Crystals of three elements: volume per atom, formation energy and density

The table lists the volume per atom, formation energy and density of 14 crystals of three elements, calculated with PBE in GPAW. The mean atomic mass is not a calculated result. It follows directly from the chemical formula.

```
crystal                volume per atom (Å³)  formation energy (eV/atom)  density (g/cm³)  mean atomic mass (u)
V2AlC (P6_3/mmc)                      12.10                      −0.540            4.834                    35
SiSnC4 (P3m1)                         10.63                       0.906            5.072                    32
ZnSnAs2 (P-4m2)                       26.19                      −0.186            5.294                    83
Zr2SiC (Pmm2)                         16.74                      −0.339            5.521                    56
TiNb2N3 (P-3m1)                       10.35                      −1.237            7.369                    46
Pb3Te2Se (P-6m2)                      33.68                      −0.402            7.853                   159
Pd2PbAs2 (P4/nmm)                     20.32                      −0.250            9.313                   114
Ta2Nb4C3 (P-3m1)                      14.08                      −0.596           10.087                    86
InIrAs (half-Heusler)                 20.17                      −0.058           10.482                   127
NiPtSn2 (P-3m1)                       19.11                      −0.428           10.670                   123
FePtGe2 (P2_1)                        15.01                      −0.142           10.959                    99
TaNbN2 (Pm)                           10.91                      −1.153           11.492                    75
Ta2NbC3 (I4/mmm)                      11.22                      −0.657           12.106                    82
BeAgPt2 (Heusler)                     14.51                      −0.078           14.511                   127
```

In most of the table, where the volume per atom is larger, the mean atomic mass is higher as well. Compare ZnSnAs2 (volume per atom 26.19 Å³, mean atomic mass 83 u) with BeAgPt2 (volume per atom 14.51 Å³, mean atomic mass 127 u). The volume per atom is larger for ZnSnAs2, but the mean atomic mass is lower, contrary to the tendency.